# Films with (110) faces that contain oxygen and their work function, mean nearest-neighbour distance, density of states near the Fermi level and surface energy

Using the unnamed code at the PBEsol level, we obtain the work function, mean nearest-neighbour distance, density of states near the Fermi level and surface energy for 11 films with (110) faces that contain oxygen. The table below summarizes them.

| crystal | crystal structure | film | work function (eV) | mean nearest-neighbour distance (Å) | DOS within 0.2 eV of the Fermi level (states/eV per atom) | surface energy (J/m²) |
|---|---|---|---|---|---|---|
| NiCuO4(110) | Imma | 7.9 Å | 6.708 | 1.823 | 0.56 | 0.876 |
| VO2(110) | rutile | 12.8 Å | 5.409 | 1.829 | 0.37 | 0.394 |
| ZnCuO2(110) | Pmma | 6.0 Å | 4.524 | 1.885 | 0.45 | 0.976 |
| RuO2(110) | Pa-3 | 6.8 Å | 4.888 | 1.886 | 0.60 | 1.895 |
| NbVO4(110) | I4_1md | 9.4 Å | 5.275 | 1.894 | 0.42 | 1.021 |
| IrO2(110) | Pa-3 | 6.9 Å | 5.290 | 1.931 | 0.61 | 2.196 |
| WO2(110) | P4_2/mnm | 14.0 Å | 5.205 | 1.952 | 0.32 | 1.725 |
| Ti4CO(110) | I4_1md | 7.4 Å | 3.333 | 2.050 | 1.25 | 2.889 |
| NbO(110) | Pm-3m | 16.8 Å | 3.360 | 2.072 | 0.51 | 2.404 |
| ZrTi2N2O(110) | I4mm | 8.7 Å | 2.412 | 2.086 | 0.50 | 1.226 |
| ZnCdO2(110) | P4/mmm | 6.8 Å | 4.724 | 2.157 | 0.08 | 0.537 |

The table shows a general tendency for the mean nearest-neighbour distance to drop as the work function grows. IrO2(110) and ZnCuO2(110) depart from the trend. With a work function of 5.290 eV, IrO2(110) exceeds ZnCuO2(110) (4.524 eV), yet the mean nearest-neighbour distance of IrO2(110), 1.931 Å, is larger than that of ZnCuO2(110), 1.885 Å. NiCuO4(110) shows the largest work function in the table (6.708 eV), while ZrTi2N2O(110) shows the smallest (2.412 eV).